Comparing band gaps across crystals that contain hafnium

This table lists the band gaps of 12 crystals that contain hafnium. The values were calculated with SCAN in VASP 6.6.1. Before these calculations, all structures were relaxed with PBE. The mean atomic mass column was not calculated. It comes from the formula of each crystal.

| crystal | structure | band gap (eV) | mean atomic mass (u) |
|---|---|---|---|
| Hf5Al2C3 | R-3m | 0.000 | 98 |
| HfSi3Ge2C2 | P3m1 | 0.000 | 54 |
| Hf2TaNbC4 | Imma | 0.000 | 85 |
| Hf3MoSi4 | Pm | 0.000 | 93 |
| HfV3O8 | P2/m | 0.000 | 38 |
| HfTi2Si3C6 | P31m | 1.361 | 36 |
| Zr2HfTiO8 | Pmm2 | 2.628 | 45 |
| Hf3GeO8 | P2/m | 2.841 | 61 |
| Zr2HfTiO8 | P-42m | 3.781 | 45 |
| Zr2HfO6 | P-3m1 | 3.884 | 51 |
| BaSrHf2O6 | Cmmm | 4.078 | 68 |
| ZrHfO4 | Pc | 4.243 | 56 |

I could not find a clear trend between the mean atomic mass and the band gap in this table. The mean band gap differs between two groups. It is 3.065 eV for the 7 crystals that contain oxygen. It is 0.272 eV for the others. Calculations of this kind do not show whether all of these crystals can be made. Some of them exist only on paper.